The maximum zone-centre phonon frequency without LO shift, mean nearest-neighbour distance, elastic constant C12 and Debye temperature in the following table were computed in Quantum ESPRESSO with PBEsol, for 13 crystals of space group P3m1.

| crystal | max. phonon at Γ, no LO shift (cm⁻¹) | mean nearest-neighbour distance (Å) | C12 (GPa) | elastic Debye temperature (K) |
|---|---|---|---|---|
| TaNbN | 557.07 | 2.1516 | 127.5 | 463.2 |
| NbMoSi | 418.43 | 2.5276 | 111.4 | 330.1 |
| TiAlCu | 299.16 | 2.6483 | 74.9 | 406.2 |
| Ge3C | 603.66 | 2.1383 | 62.7 | 375.1 |
| Al4AsP3 | 452.05 | 2.3815 | 57.9 | 476.2 |
| Al3BAs2P2 | 674.15 | 2.2504 | 52.3 | 472.8 |
| GaAlAs2 | 355.72 | 2.4528 | 48.1 | 348.6 |
| MgZnCdS3 | 365.54 | 2.3978 | 47.1 | 281.7 |
| AlIn2AsP2 | 422.66 | 2.4652 | 46.3 | 317.2 |
| MgZnSeS | 347.91 | 2.4167 | 46.1 | 282.6 |
| Zn3Te2S | 301.87 | 2.4708 | 37.9 | 249.3 |
| Mg2TeS | 343.08 | 2.5318 | 35.7 | 228.4 |
| MgHg2Te3 | 247.23 | 2.8075 | 32.9 | 142.3 |

The lowest Debye temperature belongs to MgHg2Te3, at 142.3 K. The highest belongs to Al4AsP3, at 476.2 K. As a rule, a higher elastic constant C12 goes with a higher Debye temperature in this table, with some exceptions. This does not hold for NbMoSi and Al3BAs2P2. Although NbMoSi has a higher elastic constant C12, 111.4 GPa against 52.3 GPa, its Debye temperature of 330.1 K is lower than the 472.8 K of Al3BAs2P2. Taking the 3 crystals that contain tellurium on their own, their Debye temperature averages 206.7 K, against 375.4 K for the rest.